This table gathers calculated density, volume per atom, Debye temperature and elastic constant C11 for 8 crystals of three elements. The calculations were done in VASP 6.6.1 with optB88-vdW.

| crystal | density (g/cm³) | volume per atom (Å³) | elastic Debye temperature (K) | C11 (GPa) |
|---|---|---|---|---|
| CaTiO3 (cubic perovskite) | 3.89 | 11.6 | 772.42 | 353.73 |
| Al2CoPt (Heusler) | 9.63 | 13.3 | 380.73 | 234.12 |
| AlRu2Mo (Heusler) | 9.44 | 14.3 | 388.51 | 306.97 |
| BaZrO3 (cubic perovskite) | 6.10 | 15.1 | 534.57 | 307.42 |
| NbNiSi (half-Heusler) | 6.54 | 15.2 | 430.76 | 256.38 |
| LiAlAg2 (Heusler) | 6.55 | 15.8 | 294.31 | 95.04 |
| Ca3PbO (Pm-3m) | 5.06 | 22.5 | 355.63 | 113.13 |
| Pb2TeSe (R-3m) | 7.98 | 32.3 | 189.05 | 79.98 |

- On the whole, the elastic constant C11 goes up with the Debye temperature: where the Debye temperature is higher, the elastic constant C11 tends to be higher too.
- NbNiSi and AlRu2Mo go against this. Although NbNiSi has the higher Debye temperature of the two, 430.76 K against 388.51 K, its elastic constant C11 is lower, 256.38 GPa against 306.97 GPa.
- CaTiO3 has the highest Debye temperature here, 772.42 K, while Pb2TeSe has the lowest Debye temperature, 189.05 K.